Using PET-OMAD-S in UPET, the formation energy and density were calculated for 15 crystals that contain arsenic, and these values make up the table below. Unlike the other columns, the mean atomic mass was not calculated but taken from the formula of each crystal.

```
crystal              mean atomic mass (u)  formation energy (eV/atom)  density (g/cm³)
ZnGa4As4S (R3m)                      67.6                       -0.39              5.1
Ag3AsS4 (I-42m)                      65.8                       -0.07              5.0
RuAs4 (P-1)                          80.2                       -0.19              7.1
AlGaIn2As4 (I-4)                     78.3                       -0.28              5.1
Al6AsN5 (P31m)                       25.6                       -1.16              3.5
K2AgAs (Cmcm)                        65.2                       -0.37              3.7
Al3Ga3Sb2As4 (P3m1)                  69.4                       -0.26              4.7
Al3InSb3As (Pm)                      79.5                       -0.14              4.6
Zn4SiPb3As8 (C2)                     94.4                        0.00              6.3
TaNb3As2P2 (Pmm2)                    83.9                       -0.88              8.5
Sc2V2AlGaAs2 (Pm)                    54.8                       -0.50              5.6
K4Na4SiGe3As8 (C2)                   54.7                       -0.33              3.3
Ca6AsPCl6 (P4/mmm)                   39.9                       -2.06              2.6
Zn2AsBr (R3m)                        71.4                       -0.34              4.8
CuAsSe2 (I-42d)                      74.1                        0.02              5.2
```

At 8.5 g/cm³, the density of TaNb3As2P2 is the highest in the table, whereas Ca6AsPCl6 has the lowest density, with 2.6 g/cm³. Crystals with a higher mean atomic mass tend to have a higher density as well, although this is a general tendency and not a strict rule. One exception can be seen when comparing Al3InSb3As with Sc2V2AlGaAs2. Although Al3InSb3As has the higher mean atomic mass (79.5 u against 54.8 u), its density of 4.6 g/cm³ is lower than that of Sc2V2AlGaAs2, which is 5.6 g/cm³. Density is the mean atomic mass divided by the volume per atom, so heavier atoms can be offset by a larger volume. This is what happens for Al3InSb3As: its volume per atom is 28.75 Å³, compared with 16.18 Å³ for Sc2V2AlGaAs2, which makes it the less dense of the two even though its atoms are heavier. RuAs4 and Al3InSb3As have nearly the same mean atomic mass (80.2 u and 79.5 u), but their density differs clearly, being 7.1 g/cm³ for RuAs4 and 4.6 g/cm³ for Al3InSb3As.